### Fermi velocity and density of states near the Fermi level for a set of crystals that contain lithium

For 6 crystals that contain lithium, the table gives the Fermi velocity and density of states near the Fermi level. These are calculated values, obtained with PBE+D3(BJ) in CP2K. Be aware that the structures were not relaxed with the same method. The relaxation was done earlier with PBEsol. Keep in mind that the mean atomic mass is simply worked out from the formula and is not an output of the calculations.

| crystal | mean atomic mass (u) | mean Fermi velocity (×10⁵ m/s) | DOS within 0.2 eV of the Fermi level (states/eV per atom) |
|---|---|---|---|
| LiGaAu (half-Heusler) | 91.21 | 8.8 | 0.427 |
| LiAg2Sn (Heusler) | 85.35 | 12.5 | 0.223 |
| LiInAg2 (Heusler) | 84.38 | 12.8 | 0.267 |
| LiCdAg2 (Heusler) | 83.77 | 12.1 | 0.294 |
| LiCdAg2 (P4/mmm) | 83.77 | 10.5 | 0.301 |
| LiAlAg2 (Heusler) | 62.42 | 12.5 | 0.264 |

Crystals with a higher density of states near the Fermi level tend to have a lower Fermi velocity, though the trend has exceptions. There are exceptions, LiInAg2 among them. Its density of states near the Fermi level (0.267 states/eV per atom) is higher than that of LiAg2Sn (0.223 states/eV per atom), while its Fermi velocity (12.8 ×10⁵ m/s) is higher than that of LiAg2Sn (12.5 ×10⁵ m/s). At 0.427 states/eV per atom, LiGaAu tops the table in density of states near the Fermi level, while LiAg2Sn sits at the bottom with 0.223 states/eV per atom.